### Gap between filled and empty levels and outward shift of the neighbours of point defects in crystals that contain sulfur

This table contains calculated values of gap between filled and empty levels and outward shift of the neighbours for 9 point defects in crystals that contain sulfur. The calculations used GFN1-xTB and were carried out in tblite 0.8.0.

```
crystal    crystal structure                                                                 defect  gap between filled and empty levels (eV)  mean outward shift of neighbours (Å)
W4SeS7                     –                       S vacancy (site 1 of 3), sheet, cell of 35 atoms                                      1.40                                -0.069
PtS2                       –                              S-on-Pt antisite, sheet, cell of 36 atoms                                      1.09                                -0.101
WMoSe3S                 P3m1                                     W-on-Mo antisite, cell of 24 atoms                                      0.95                                -0.038
W2Se3S                 P-6m2                                     Se-on-S antisite, cell of 36 atoms                                      0.92                                 0.036
MoS2                P6_3/mmc  S vacancy, +1.5% biaxial strain in the (0001) plane, cell of 23 atoms                                      0.63                                -0.091
W2MoS6                     –                              S-on-Mo antisite, sheet, cell of 36 atoms                                      0.58                                -0.007
ZrSeS                   Imma                                           Se vacancy, cell of 23 atoms                                      0.16                                -0.089
W3MoSe6S2                 Pm                              W vacancy (site 1 of 3), cell of 23 atoms                                      0.00                                 0.023
PtS                 P4_2/mmc  Pt vacancy, +1.5% biaxial strain in the (001) plane, cell of 31 atoms                                      0.00                                -0.212
```

No clear relation between gap between filled and empty levels and outward shift of the neighbours is seen in this table.